Calculated mean nearest-neighbour distance, surface energy and net spin moment per atom for films that contain chromium

We take 8 films that contain chromium and compare their mean nearest-neighbour distance, surface energy and net spin moment per atom, calculated with r2SCAN using the unnamed code.

| crystal | crystal structure | film | mean nearest-neighbour distance (Å) | surface energy (J/m²) | net moment per atom (μB) |
|---|---|---|---|---|---|
| TaCrO4(110) | I4_1md | 9.3 Å | 1.9013 | 1.44 | 0.500 |
| Ti2CrN3(010) | Immm | 8.3 Å | 2.0355 | 1.28 | 0.420 |
| CrAg2O2(10-10) | P-3m1 | 7.6 Å | 2.0416 | 1.21 | 0.550 |
| NaCrS2(11-20) | R-3m | 5.3 Å | 2.4122 | 1.08 | 0.583 |
| CrIn2TeO8(010) | Cmmm | 10.3 Å | 1.9459 | 0.71 | 0.167 |
| Sr2CrO4(001) | I4/mmm | 12.5 Å | 2.1000 | 0.70 | 0.286 |
| NaCrSe2(11-20) | R-3m | 3.7 Å | 2.5297 | 0.56 | 0.750 |
| CsCrS2(11-20) | R-3m | 7.3 Å | 2.6117 | 0.40 | 0.750 |

Crystals with a larger net spin moment per atom tend to have a larger mean nearest-neighbour distance as well, though not in every case. Compare TaCrO4(110) and Sr2CrO4(001). The net spin moment per atom of TaCrO4(110) is larger (0.500 μB against 0.286 μB), but its mean nearest-neighbour distance is smaller (1.9013 Å against 2.1000 Å). For the 4 crystals that contain oxygen, the mean net spin moment per atom comes to 0.376 μB. The others average 0.626 μB.